Calculated lattice parameter a and density for crystals with the bcc structure

For 15 crystals with the bcc structure, I give the lattice parameter a and density below. These are calculated values, obtained with revPBE as implemented in VASP.

| crystal | a (Å) | density (g/cm³) |
|---|---|---|
| Cs | 6.35 | 1.72 |
| Gd | 4.10 | 7.60 |
| Bi | 4.01 | 10.77 |
| Lu | 3.95 | 9.46 |
| In | 3.86 | 6.63 |
| Hg | 3.80 | 12.10 |
| Se | 3.46 | 6.33 |
| Ge | 3.40 | 6.11 |
| Au | 3.32 | 17.80 |
| Nb | 3.32 | 8.39 |
| Zn | 3.17 | 6.81 |
| Pd | 3.16 | 11.19 |
| Cu | 2.91 | 8.52 |
| Mn | 2.80 | 8.32 |
| B | 2.32 | 2.89 |

The lattice parameter a does not follow the density in any clear way here. The highest density in the table belongs to Au, at 17.80 g/cm³, and the lowest to Cs, at 1.72 g/cm³.